### Band gap, ionisation energy and electron affinity for a set of films that contain oxygen

The table below lists the band gap, ionisation energy and electron affinity of 8 films that contain oxygen, calculated with vdW-DF-C09 in SIESTA. The structures used here come from an earlier relaxation with r2SCAN, not with the method used for these values.

| crystal | crystal structure | film | band gap (eV) | ionisation energy (eV) | electron affinity (eV) |
|---|---|---|---|---|---|
| Y2HfO5(001) | Cmcm | 5.4 Å | 2.793 | 3.9 | 1.12 |
| SrHfO3(100) | Pnma | 5.8 Å | 3.352 | 4.7 | 1.30 |
| CaLaAlO4(100) | I4mm | 7.4 Å | 3.580 | 4.8 | 1.23 |
| MgO(11-20) | wurtzite | 5.0 Å | 2.822 | 5.1 | 2.32 |
| LiInSi2O6(001) | C2/c | 10.1 Å | 1.476 | 6.0 | 4.55 |
| HfSnO4(010) | Pnc2 | 4.9 Å | 2.247 | 7.6 | 5.37 |
| HfSiO4(110) | I4_1/amd | 9.3 Å | 4.435 | 7.8 | 3.41 |
| TaAlO4(110) | I4_1md | 6.9 Å | 3.279 | 8.0 | 4.67 |

The ionisation energy ranges from 3.9 eV for Y2HfO5(001) to 8.0 eV for TaAlO4(110). Looking down the columns, the crystals with the higher ionisation energy usually also have the larger electron affinity. This does not hold for CaLaAlO4(100) and SrHfO3(100). Although CaLaAlO4(100) has a higher ionisation energy, 4.8 eV against 4.7 eV, its electron affinity of 1.23 eV is smaller than the 1.30 eV of SrHfO3(100).